We report the density, minimum optical phonon frequency and maximum zone-centre phonon frequency without LO shift of 8 crystals of space group Cmc2_1, calculated at the LDA level with CP2K.

| crystal | density (g/cm³) | min. optical phonon at Γ (cm⁻¹) | max. phonon at Γ, no LO shift (cm⁻¹) |
|---|---|---|---|
| In2Te3 | 6.3 | 25.2 | 189.66 |
| GaInSeS2 | 4.8 | 36.3 | 384.38 |
| Si5Sn | 3.1 | 37.4 | 511.88 |
| In2S3 | 4.7 | 39.5 | 357.88 |
| GaInS3 | 4.4 | 42.7 | 390.15 |
| Ti2N2O | 2.9 | 85.4 | 899.99 |
| Si2N2O | 2.9 | 192.8 | 1059.90 |
| MoP2 | 6.1 | 221.5 | 540.73 |

The 4 crystals that contain indium have a mean density of 5.0 g/cm³, compared with 3.8 g/cm³ for the remainder. The density and the maximum zone-centre phonon frequency without LO shift broadly move in opposite directions: where the former is higher, the latter is usually lower. Comparing MoP2 with In2S3 illustrates a departure from the trend. With a density of 6.1 g/cm³ against 4.7 g/cm³, MoP2 might be expected to follow the pattern, yet its maximum zone-centre phonon frequency without LO shift of 540.73 cm⁻¹ is higher than the 357.88 cm⁻¹ found for In2S3.

As is usual for LDA, the computed volumes are slightly too small and the densities correspondingly slightly too high.